The change in volume per atom and distance to the site's neighbours of point defects in crystals that contain tin

The table below lists the change in volume per atom and distance to the site's neighbours of 9 point defects in crystals that contain tin, all of which were calculated with MACE-MPA-0 in MACE.

```
crystal    crystal structure                                             defect  change in volume (%)  mean distance to neighbours (Å)
Si2Ge3Sn                  Cm                          P-doped, cell of 36 atoms                  -0.9                            2.396
SnS2                   Fd-3m                         Si-doped, cell of 24 atoms                  -3.1                            2.350
Ge3Sn                  P-3m1                         In-doped, cell of 32 atoms                   1.4                            2.711
Si3Sn                   Fmm2                                           12.5% Ga                  -1.3                            2.474
Zn3Ag3Sn2                 Pm  16.7% Al, −0.5% biaxial strain in the (010) plane                   0.3                            2.899
Ni3Sn2Sb2               C2/m      10% Si, −1% biaxial strain in the (001) plane                  -1.1                            2.480
CuAg5Sn2                  Pm                                             25% Cd                  -0.9                            2.974
SnO2                    Pa-3                         Sb-doped, cell of 24 atoms                   1.3                            2.047
SiGeSn2O8               C2/m                         Bi-doped, cell of 36 atoms                   2.3                            2.196
```

No consistent trend links the change in volume per atom to the distance to the site's neighbours across these crystals. Taking the mean change in volume per atom separately, we obtain 0.9 % for the 3 crystals that contain germanium and -0.8 % for all others.